This table gives calculated values, not measured ones: the minimum direct gap and mean nearest-neighbour distance of 8 sheets that contain germanium, obtained with optB88-vdW in CP2K.

| crystal | form | minimum direct gap (eV) | mean nearest-neighbour distance (Å) |
|---|---|---|---|
| GeSe | single layer | 2.6 | 2.584 |
| Ge2SeS | 3 layers | 1.3 | 2.519 |
| Ge5Sn3Se5S3 | single layer | 1.3 | 2.594 |
| Ge5Pb3Se5S3 | single layer | 1.1 | 2.615 |
| GeSnS4 | single layer | 1.1 | 2.495 |
| GeBiSbTe4 | single layer | 0.6 | 3.046 |
| GeSb2Te2S2 | single layer | 0.5 | 2.843 |
| GeSnBi4Te8 | single layer | 0.5 | 3.071 |

A larger minimum direct gap tends to go with a smaller mean nearest-neighbour distance in this table. GeSe departs from this tendency: its minimum direct gap is larger than that of GeSnS4 (2.6 eV against 1.1 eV), yet its mean nearest-neighbour distance is larger (2.584 Å against 2.495 Å). For the 3 crystals that contain tellurium, the mean minimum direct gap comes to 0.5 eV. The remaining crystals average 1.5 eV.